## Worked example: band gaps of crystals of three elements

This table gives calculated values of band gaps for 15 crystals of three elements. The calculations were done with PBEsol+D3 in GPAW. The crystal structures used here had already been relaxed with PBE+D3(BJ), which is a different method. Only the mean atomic mass column was not calculated in this way: it is taken from the formula.

| crystal | structure | band gap (eV) | mean atomic mass (u) |
|---|---|---|---|
| BiSbI6 | R3 | 2.07 | 136.5 |
| Sn2SeS3 | P3m1 | 0.56 | 68.8 |
| SnSeS | C2/m | 0.63 | 76.6 |
| AlBAs2 | P-6m2 | 0.00 | 46.9 |
| HgIBr | P-4m2 | 0.86 | 135.8 |
| Ga4Se3S | P3m1 | 0.82 | 68.5 |
| In2BiSb | P4mm | 0.00 | 140.1 |
| CuSnO2 | P4mm | 0.00 | 53.6 |
| MgSnO2 | Pm | 1.33 | 43.8 |
| AlPN2 | P-6m2 | 0.00 | 21.5 |
| BaSnF4 | P4/nmm | 3.43 | 55.3 |
| AlHO2 | Pmn2_1 | 5.78 | 15.0 |
| GaInSe2 | P3m1 | 0.26 | 85.6 |
| InClO | Pmmn | 2.32 | 55.4 |
| Mg2BrCl3 | C2/m | 5.03 | 39.1 |

If you compare the band gap with the mean atomic mass, you will not find any clear pattern here. Measured band gaps are usually larger than those calculated with PBEsol+D3.